# Formation energies of crystals that contain hafnium

For 17 crystals that contain hafnium we computed the formation energies with PBEsol in VASP 6.6.1, and the results are collected in the table. The mean atomic mass is included for reference and is simply worked out from the formula of each crystal.

```
crystal             formation energy (eV/atom)  mean atomic mass (u)
HfSn2Pb3S9 (Cmmm)                      −0.4354                  88.4
HfNb2WO8 (Pmmm)                        −2.6406                  56.3
Zr2HfSe6 (Immm)                        −1.0269                  92.8
Hf2TiNbO8 (P2)                         −3.2347                  52.1
Hf3Si3N8 (Imm2)                        −1.2371                  52.3
Hf3SiO8 (Pmmm)                         −3.0816                  57.6
BaCaHf2O6 (Amm2)                       −3.4398                  63.0
ZrHfTi4N6 (P3m1)                       −1.9243                  45.4
Hf3TaSiGe (Aem2)                       −0.6977                 136.2
BaSr2Hf3O9 (P-3m1)                     −3.4884                  66.1
HfTa2WO8 (P-1)                         −2.6508                  71.0
HfSn2 (P6_222)                         −0.3753                 138.6
Zr3HfSi4O4 (I4mm)                      −1.9018                  52.4
ZrHfTi2O8 (P1)                         −3.3570                  41.1
BaHfSi3O9 (P-6c2)                      −3.1687                  38.9
MgHfAg2Se4 (P-3m1)                     −0.5854                  91.8
CaHf2Pb2 (P4/nmm)                       0.1891                 162.3
```

The highest formation energy belongs to CaHf2Pb2 (0.1891 eV/atom), the lowest formation energy to BaSr2Hf3O9 (−3.4884 eV/atom). The mean atomic mass and the formation energy broadly move together here. Where the mean atomic mass is higher, the formation energy is mostly higher too. Compare BaSr2Hf3O9 with ZrHfTi4N6. Although BaSr2Hf3O9 has a higher mean atomic mass (66.1 u versus 45.4 u), its formation energy is lower (−3.4884 eV/atom versus −1.9243 eV/atom). A further exception is BaCaHf2O6 compared with Hf3Si3N8: BaCaHf2O6 has the higher mean atomic mass (63.0 u against 52.3 u), yet its formation energy is lower (−3.4398 eV/atom against −1.2371 eV/atom). A similar mean atomic mass does not mean a similar formation energy. Hf2TiNbO8 and Hf3Si3N8 have 52.1 u and 52.3 u for the mean atomic mass, but −3.2347 eV/atom and −1.2371 eV/atom for the formation energy. If we split the table into the 9 crystals that contain oxygen and the rest, the mean formation energy comes out at −2.9959 eV/atom and −0.7616 eV/atom respectively.

Bear in mind that these calculations say nothing about whether every crystal here can be made, and some are known only on paper.